Each row of the table is one of 19 crystals that contain oxygen. The columns give the shear modulus and minimum optical phonon frequency. These are results of SevenNet-0 calculations in SevenNet.

```
crystal            structure  shear modulus (GPa)  min. optical phonon at Γ (cm⁻¹)
W2SO9                   Cmmm                  110                             −789
Nb2GeO6                P-3m1                   80                             −211
Ba3TaSn2O9            P4/mmm                   75                               62
HfSnO3      cubic perovskite                   75                             −192
RhIrO4                  Cmmm                   73                              138
Mg2HfTiO6             P4/mmm                   72                             −293
LaLuAl2O6              P-3m1                   61                               85
IrRu2MoO8               Pmmm                   61                               69
RuWO4                 I4_1md                   58                               91
Ca2TeO5                 C2/c                   49                               75
Mg2Zn3O5                Imm2                   41                               86
Li2VInO4                P2/m                   36                               69
InAuO3                  C2/c                   32                               79
TiSnPb2O6               P4mm                   30                               29
Zr2HfNbO8                 Cm                   28                               49
CsLiTa2O6               Pmm2                   23                               60
Na2TaNbO6               Amm2                   15                               29
Na2CuAgO4               Amm2                   12                               79
Nb4S5O5                  P-1                   11                              −85
```

The minimum optical phonon frequency does not tell us much about the shear modulus here.

Check the phonon table for negative frequencies. Each one stands for an imaginary frequency. Their presence means that this form of the structure is not stable.